Computed density of states near the Fermi level and Fermi velocity for crystals of four elements

The following table holds 10 crystals of four elements together with their density of states near the Fermi level and Fermi velocity, all calculated by me with revPBE in GPAW 26.7.0. I took the crystal structures from earlier relaxations with PBEsol.

| crystal | structure | DOS within 0.2 eV of the Fermi level (states/eV per atom) | mean Fermi velocity (×10⁵ m/s) |
|---|---|---|---|
| HfTiCN | P4/mmm | 0.30 | 6.616 |
| IrRuSiGe | P4mm | 0.47 | 4.997 |
| TaGaGeC | R3m | 0.50 | 4.468 |
| ZrGeSnC | Pmm2 | 0.46 | 4.673 |
| GeSnPbC | Pmm2 | 0.32 | 6.763 |
| HfVCN | P4/mmm | 0.62 | 4.347 |
| NiIrRuGe | P4mm | 0.96 | 3.007 |
| SnGeSiC | Pmm2 | 0.27 | 8.458 |
| VGaGeC | R3m | 0.68 | 2.852 |
| TaIrRuGe | P4mm | 0.51 | 5.727 |

In most cases, the crystal with the higher Fermi velocity has the lower density of states near the Fermi level. The tendency does not hold for TaIrRuGe and ZrGeSnC: although the Fermi velocity of TaIrRuGe (5.727 ×10⁵ m/s) is higher than that of ZrGeSnC (4.673 ×10⁵ m/s), the density of states near the Fermi level of TaIrRuGe (0.51 states/eV per atom) is higher than that of ZrGeSnC (0.46 states/eV per atom). Of the crystals in the table, 3 contain tin. Their mean Fermi velocity is 6.631 ×10⁵ m/s, against 4.573 ×10⁵ m/s for the remaining ones. The Fermi velocity is highest for SnGeSiC, with 8.458 ×10⁵ m/s, and lowest for VGaGeC, with 2.852 ×10⁵ m/s. These results say nothing about whether each crystal can be made. A few exist only on paper.